# Results for crystals that contain silicon: birefringence, static permittivity and density

For 11 crystals that contain silicon, we calculated the birefringence, static permittivity and density with PBEsol, using Quantum ESPRESSO 7.5. The results are collected in the following table.

<table>
<tr><th>crystal</th><th>birefringence, extraordinary less ordinary index</th><th>static relative permittivity</th><th>density (g/cm³)</th></tr>
<tr><td>ZrSiO4 (I4_1/amd)</td><td>0.056</td><td>12.75</td><td>4.6</td></tr>
<tr><td>HfSiO4 (P-6m2)</td><td>0.006</td><td>3.87</td><td>3.2</td></tr>
<tr><td>SiO2 (P3_221)</td><td>0.010</td><td>4.70</td><td>2.6</td></tr>
<tr><td>SiP2O7 (P6_3/m)</td><td>0.003</td><td>6.12</td><td>2.9</td></tr>
<tr><td>Zr3Si3N8 (R3)</td><td>-0.054</td><td>20.82</td><td>4.8</td></tr>
<tr><td>SiS2 (I-42d)</td><td>0.025</td><td>7.89</td><td>2.4</td></tr>
<tr><td>Si3N4 (Fd-3m)</td><td>0.000</td><td>12.51</td><td>4.0</td></tr>
<tr><td>Ag2SiF6 (Fm-3m)</td><td>0.000</td><td>10.52</td><td>5.3</td></tr>
<tr><td>Mg2SiO4 (spinel)</td><td>0.000</td><td>8.02</td><td>3.5</td></tr>
<tr><td>HfPtSi (half-Heusler)</td><td>0.000</td><td>19.09</td><td>12.1</td></tr>
<tr><td>Si5GeN8 (I-4)</td><td>0.000</td><td>9.84</td><td>3.9</td></tr>
</table>

On the whole, a higher static permittivity tends to come with a higher density. SiS2 and HfSiO4 go against this tendency. With a static permittivity of 7.89, SiS2 is above HfSiO4 (3.87), while the density of SiS2, 2.4 g/cm³, is lower than that of HfSiO4, 3.2 g/cm³. The static permittivity is highest for Zr3Si3N8 (20.82) and lowest for HfSiO4 (3.87). The mean static permittivity is 7.09 for the 5 crystals that contain oxygen and 13.45 for all others.